Calculations with PBEsol, run in the unnamed code, provide the minimum optical phonon frequency, elastic constant C44, elastic constant C12 and transverse speed of sound of the 7 crystals of space group P4/mmm that contain nitrogen in the table below.

```json
[
  {"crystal": "MgZr2IN3", "min. optical phonon at Γ (cm⁻¹)": 34.6, "C44 (GPa)": 24.02, "C12 (GPa)": 124.4, "transverse speed of sound (km/s)": 3.12},
  {"crystal": "Nb4CN3", "min. optical phonon at Γ (cm⁻¹)": -61.3, "C44 (GPa)": 108.63, "C12 (GPa)": 310.8, "transverse speed of sound (km/s)": 4.50},
  {"crystal": "YGaN2", "min. optical phonon at Γ (cm⁻¹)": -263.0, "C44 (GPa)": 102.46, "C12 (GPa)": 70.6, "transverse speed of sound (km/s)": 4.12},
  {"crystal": "YInN2", "min. optical phonon at Γ (cm⁻¹)": 115.1, "C44 (GPa)": 107.90, "C12 (GPa)": 79.5, "transverse speed of sound (km/s)": 3.90},
  {"crystal": "ZrHfV2N4", "min. optical phonon at Γ (cm⁻¹)": 97.5, "C44 (GPa)": 123.35, "C12 (GPa)": 220.2, "transverse speed of sound (km/s)": 4.31},
  {"crystal": "YAlN2", "min. optical phonon at Γ (cm⁻¹)": -310.5, "C44 (GPa)": 147.36, "C12 (GPa)": 76.6, "transverse speed of sound (km/s)": 5.28},
  {"crystal": "ZrMoN2", "min. optical phonon at Γ (cm⁻¹)": -117.8, "C44 (GPa)": 90.54, "C12 (GPa)": 329.2, "transverse speed of sound (km/s)": 3.92}
]
```

As a rule, the transverse speed of sound is higher where the elastic constant C44 is higher. YInN2 runs against this tendency: its elastic constant C44 is higher than that of YGaN2 (107.90 GPa against 102.46 GPa), yet its transverse speed of sound is lower (3.90 km/s against 4.12 km/s). In the series YAlN2 5.28 km/s, YGaN2 4.12 km/s, YInN2 3.90 km/s, only one element changes, moving down its group, and the transverse speed of sound decreases at every step. The table lists imaginary frequencies as negative numbers. Any such value shows that the structure, as given, is not stable.